Listed here are 9 manganese vacancies with their outward shift of the neighbours and maximum shift of a host atom. These are calculated values, obtained with PBE in GPAW, not measurements.

```
crystal     crystal structure                                      defect  mean outward shift of neighbours (Å)  max. shift of a host atom (Å)
VMnB4                    Pmmm                Mn vacancy, cell of 23 atoms                                -0.034                           0.06
MnPS3                       –         Mn vacancy, sheet, cell of 29 atoms                                 0.110                           0.18
LiMn2InTe4              I-42m                Mn vacancy, cell of 31 atoms                                -0.064                           0.13
MnSe                     R-3m                Mn vacancy, cell of 27 atoms                                 0.099                           0.11
Mn2CoCuSb2                R3m  Mn vacancy (4-fold site), cell of 23 atoms                                 0.000                           0.11
MnZnF4                   Cmmm                Mn vacancy, cell of 23 atoms                                 0.154                           0.28
MnS                      R-3m                Mn vacancy, cell of 27 atoms                                 0.137                           0.15
Mn2Al2GaGe               P4mm                Mn vacancy, cell of 23 atoms                                -0.029                           0.14
MnCO3                    R-3c                Mn vacancy, cell of 39 atoms                                 0.246                           0.34
```

- The maximum shift of a host atom and the outward shift of the neighbours tend to go together here. Where the maximum shift of a host atom is larger, the outward shift of the neighbours is mostly larger as well.
- One exception is the Mn vacancy in Mn2Al2GaGe. Its maximum shift of a host atom is larger than that of the Mn vacancy in MnSe (0.14 Å against 0.11 Å), yet its outward shift of the neighbours is smaller (-0.029 Å against 0.099 Å).
- Among these crystals the maximum shift of a host atom is largest for the Mn vacancy in MnCO3 and smallest for the Mn vacancy in VMnB4, with values of 0.34 Å and 0.06 Å.